In this example, VASP and revPBE+D3(BJ) were used to calculate the volume per atom, minimum optical phonon frequency, maximum zone-centre phonon frequency without LO shift and density for 6 crystals of two elements, and the results are collected in the table below.

| crystal | volume per atom (Å³) | min. optical phonon at Γ (cm⁻¹) | max. phonon at Γ, no LO shift (cm⁻¹) | density (g/cm³) |
|---|---|---|---|---|
| NaIn2 (cubic Laves) | 26.9 | 12.9 | 198.5 | 5.20 |
| NaAg2 (cubic Laves) | 19.9 | 49.9 | 244.1 | 6.65 |
| NaAu2 (cubic Laves) | 19.6 | 50.7 | 222.8 | 11.78 |
| CaS (P6_3/mmc) | 27.2 | 118.1 | 272.4 | 2.20 |
| AlP (wurtzite) | 19.9 | 94.9 | 451.4 | 2.42 |
| SnSe2 (CdI2 type) | 24.7 | 131.9 | 246.1 | 6.20 |

As a general pattern, the maximum zone-centre phonon frequency without LO shift tends to be higher where the minimum optical phonon frequency is higher. Some crystals may not follow it. Not every pair follows it. Compare SnSe2 and AlP: the minimum optical phonon frequency of SnSe2 is 131.9 cm⁻¹, that of AlP is 94.9 cm⁻¹, but for the maximum zone-centre phonon frequency without LO shift we find 246.1 cm⁻¹ for SnSe2 and 451.4 cm⁻¹ for AlP, so the maximum zone-centre phonon frequency without LO shift of SnSe2 is lower. Among these crystals, SnSe2 has the highest minimum optical phonon frequency (131.9 cm⁻¹). The lowest value, 12.9 cm⁻¹, is found for NaIn2. Splitting the table into two groups helps. Those that contain sodium, 3 crystals in all, average 37.8 cm⁻¹ in minimum optical phonon frequency, compared with 115.0 cm⁻¹ for the rest.